## Crystals that contain oxygen: mean nearest-neighbour distance, density and formation energy

Logged here are 10 crystals that contain oxygen with their mean nearest-neighbour distance, density and formation energy, computed at the MACE-MPA-0 level using MACE. No calculation was needed for the mean atomic mass, which is fixed by the formula.

| crystal | structure | mean nearest-neighbour distance (Å) | mean atomic mass (u) | density (g/cm³) | formation energy (eV/atom) |
|---|---|---|---|---|---|
| BaCaRuO4 | I4mm | 2.15 | 49 | 5.659 | -2.13 |
| TiTaO4 | P-4m2 | 1.97 | 49 | 7.690 | -2.89 |
| ZnCdO2 | R3m | 2.05 | 52 | 5.978 | -1.31 |
| Pb2SO | Pmma | 2.72 | 116 | 8.609 | -0.67 |
| SrHfCO | R3m | 2.36 | 74 | 8.267 | -1.48 |
| Al2O3 | C2/m | 1.80 | 20 | 3.506 | -3.16 |
| Ba3Zr2SnO9 | P4/mmm | 2.28 | 57 | 6.246 | -3.03 |
| GaCd2AgO4 | Ama2 | 2.02 | 58 | 6.213 | -1.19 |
| LaYSc2O6 | P3m1 | 2.23 | 41 | 5.183 | -3.51 |
| Ge3SnO8 | Pmmm | 1.93 | 39 | 6.134 | -1.74 |

For mean nearest-neighbour distance, the extremes are Pb2SO at 2.72 Å and Al2O3 at 1.80 Å, the former being the largest and the latter the smallest in the set. There is a general tendency in the table for a higher mean atomic mass to go with a larger mean nearest-neighbour distance, although it does not hold for every pair. It does not hold for GaCd2AgO4 against LaYSc2O6: mean atomic mass 58 u against 41 u, but mean nearest-neighbour distance 2.02 Å against 2.23 Å, so the mean nearest-neighbour distance of GaCd2AgO4 is smaller.